Reading a table of minimum direct gap, elastic constant C33 and bulk modulus for crystals that contain indium

Each row of the table is one of 13 crystals that contain indium, and the columns give the minimum direct gap, elastic constant C33 and bulk modulus. These values were obtained by calculation with r2SCAN in the unnamed plane-wave code.

<table>
<tr><th>crystal</th><th>structure</th><th>minimum direct gap (eV)</th><th>C33 (GPa)</th><th>bulk modulus (GPa)</th></tr>
<tr><td>InAlN2</td><td>P4/mmm</td><td>3.023</td><td>347.9</td><td>221</td></tr>
<tr><td>LuGa2InO6</td><td>P-3m1</td><td>2.500</td><td>284.9</td><td>194</td></tr>
<tr><td>Y2ScInN4</td><td>R-3m</td><td>1.859</td><td>352.7</td><td>181</td></tr>
<tr><td>Ga3InN4</td><td>P3m1</td><td>1.087</td><td>364.9</td><td>176</td></tr>
<tr><td>Y2InN3</td><td>P-3m1</td><td>2.361</td><td>324.2</td><td>172</td></tr>
<tr><td>YAlGaInO6</td><td>R3</td><td>3.597</td><td>213.2</td><td>171</td></tr>
<tr><td>Y3InN4</td><td>I4/mmm</td><td>1.337</td><td>295.9</td><td>168</td></tr>
<tr><td>GaInN2</td><td>P3m1</td><td>0.669</td><td>320.7</td><td>160</td></tr>
<tr><td>GaIn3O6</td><td>R-3</td><td>2.070</td><td>181.0</td><td>146</td></tr>
<tr><td>Ga2InP3</td><td>P6_3mc</td><td>1.291</td><td>178.9</td><td>79</td></tr>
<tr><td>InBSbP</td><td>R3m</td><td>0.804</td><td>189.4</td><td>77</td></tr>
<tr><td>MgInAsSe</td><td>R3m</td><td>1.030</td><td>89.1</td><td>53</td></tr>
<tr><td>Al2GaInSb4</td><td>P-4m2</td><td>0.857</td><td>79.6</td><td>52</td></tr>
</table>

The largest minimum direct gap belongs to YAlGaInO6 (3.597 eV), the smallest to GaInN2 (0.669 eV). There is a tendency here, though not a strict law. A higher bulk modulus generally goes with a larger minimum direct gap. Not every pair follows this rule. Ga3InN4 has a higher bulk modulus than GaIn3O6 (176 GPa against 146 GPa), yet its minimum direct gap is smaller: 1.087 eV against 2.070 eV. Y2ScInN4 and YAlGaInO6 break the trend as well: Y2ScInN4 has the higher bulk modulus (181 GPa against 171 GPa), yet its minimum direct gap of 1.859 eV is smaller than the 3.597 eV of YAlGaInO6.